So far, 10 crystals of space group Pm-3m have been calculated with PET-OMAD-S in UPET 0.3.1, and their Debye temperature, bulk modulus, Young's modulus and Poisson's ratio are listed in the table.

```
crystal   elastic Debye temperature (K)  bulk modulus (GPa)  Young's modulus (GPa)  Poisson's ratio
Cs3KCl4                          146.19                  14                  17.66           0.2821
Bi                               146.23                  46                  53.88           0.3065
KAg3Br4                          157.95                  42                  29.51           0.3830
Pb4Te3Se                         164.59                  45                  53.60           0.3015
Pb4TeSe3                         171.23                  46                  55.09           0.3014
Na4Br3F                          247.65                  25                  35.87           0.2633
Ca3PbSe4                         266.44                  52                  73.57           0.2636
Hf3TaC4                          517.48                 254                 420.15           0.2240
Mg4SeO3                          639.79                 109                 184.05           0.2191
ZrTi3N4                          759.63                 252                 370.70           0.2544
```

Crystals with a higher Young's modulus mostly have a higher bulk modulus as well, though not in every case. The trend does not hold for Na4Br3F and KAg3Br4. Although Na4Br3F has the higher Young's modulus (35.87 GPa against 29.51 GPa), its bulk modulus is lower: 25 GPa against 42 GPa.